### Table of net spin moment per atom and Fermi velocity for crystals of two elements

Quantum ESPRESSO calculations with r2SCAN gave the net spin moment per atom and Fermi velocity of the 11 crystals of two elements in the table. Relaxation of the structures had been done earlier, with PBE.

\begin{tabular}{lrr}
\hline
crystal & net moment per atom (μB) & mean Fermi velocity (×10⁵ m/s) \\
\hline
TiSi2 (fluorite) & 0.265 & 5.5 \\
CoAg (WC type) & 0.930 & 5.4 \\
FeNi (P4/mmm) & 1.789 & 5.3 \\
CoRu (CsCl type) & 2.089 & 5.1 \\
CrH2 (fluorite) & 1.003 & 5.0 \\
AlCo (R-3m) & 0.671 & 4.0 \\
FeB (Cmcm) & 1.028 & 4.0 \\
FeCo (R-3m) & 2.348 & 3.8 \\
BeCo (CsCl type) & 0.338 & 3.5 \\
TiS (zinc blende) & 0.763 & 2.1 \\
Ti3Ag (Cu3Au type) & 0.000 & 1.6 \\
\hline
\end{tabular}

FeCo has the largest net spin moment per atom in the table (2.348 μB), and Ti3Ag has the smallest net spin moment per atom (0.000 μB). Here the net spin moment per atom gives no clear indication of the Fermi velocity. The 3 crystals that contain iron have a mean net spin moment per atom of 1.722 μB, the others one of 0.757 μB.